# Results for crystals of space group C2/m: density, volume per atom and formation energy

Using the unnamed code at the r2SCAN level, I obtained the density, volume per atom and formation energy of 9 crystals of space group C2/m, as listed below. I obtained the mean atomic mass from the formula of each crystal, not from the calculations.

```
crystal       density (g/cm³)  volume per atom (Å³)  mean atomic mass (u)  formation energy (eV/atom)
HfSnO4                  7.214                 13.86                 60.20                     -2.7668
HfNb2WO8                7.900                 11.84                 56.34                     -2.7262
HfTi5N6                 7.016                  9.90                 41.82                     -1.9286
HfNb2N3                10.159                 11.07                 67.72                     -1.3949
Ti5SnN6                 6.081                 10.06                 36.84                     -1.3838
Mg2Zn2SiGeS8            3.313                 19.21                 38.33                     -0.8167
GaInSe3                 5.595                 25.02                 84.29                     -0.5409
YGa4N5                  6.883                 10.56                 43.78                     -0.4784
VMoSi4                  5.531                 12.97                 43.21                     -0.4298
```

- In most cases, the crystal with the higher density has the lower formation energy.
- I note an exception in HfNb2N3 and HfSnO4: HfNb2N3 has the higher density (10.159 g/cm³, against 7.214 g/cm³ for HfSnO4), while its formation energy of -1.3949 eV/atom is higher than the -2.7668 eV/atom of HfSnO4.
- The same happens for YGa4N5 and Mg2Zn2SiGeS8. Of the two, YGa4N5 has the higher density (6.883 g/cm³, compared with 3.313 g/cm³ for Mg2Zn2SiGeS8), and still its formation energy, -0.4784 eV/atom, is higher than the -0.8167 eV/atom I get for Mg2Zn2SiGeS8.
- Nearly the same density does not mean the same formation energy here: HfTi5N6 has 7.016 g/cm³ and -1.9286 eV/atom, YGa4N5 has 6.883 g/cm³ and -0.4784 eV/atom.
- In this table HfNb2N3 has the highest density, 10.159 g/cm³, and Mg2Zn2SiGeS8 the lowest, 3.313 g/cm³.
- Averaged over the 4 crystals that contain hafnium, the density is 8.072 g/cm³. The remaining crystals average 5.481 g/cm³.